## Surface energy and band gap of films with (010) faces that contain silicon

For 6 films with (010) faces that contain silicon we computed the surface energy and band gap with PBEsol in GPAW, and the results are collected in the table.

| crystal | crystal structure | film | surface energy (J/m²) | band gap (eV) |
|---|---|---|---|---|
| CoNiSi2(010) | Pmc2_1 | 11.5 Å | 3.3 | 0.00 |
| TiPdSi2(010) | P2_1/m | 5.3 Å | 1.6 | 0.00 |
| TiSi(010) | Cmmm | 12.4 Å | 1.4 | 0.00 |
| TiSiO4(010) | Cmmm | 9.4 Å | 1.3 | 0.58 |
| SiGeO4(010) | Pmn2_1 | 8.7 Å | 1.0 | 3.13 |
| ZnSiS3(010) | Cc | 16.7 Å | 0.5 | 1.69 |

For the 3 crystals that contain titanium, the band gap averages 0.19 eV, compared with 1.61 eV for all the others. Crystals with a higher surface energy tend to have a smaller band gap, though this is not a strict rule. Compare SiGeO4(010) with ZnSiS3(010). Although SiGeO4(010) has a higher surface energy (1.0 J/m² versus 0.5 J/m²), its band gap is larger (3.13 eV versus 1.69 eV).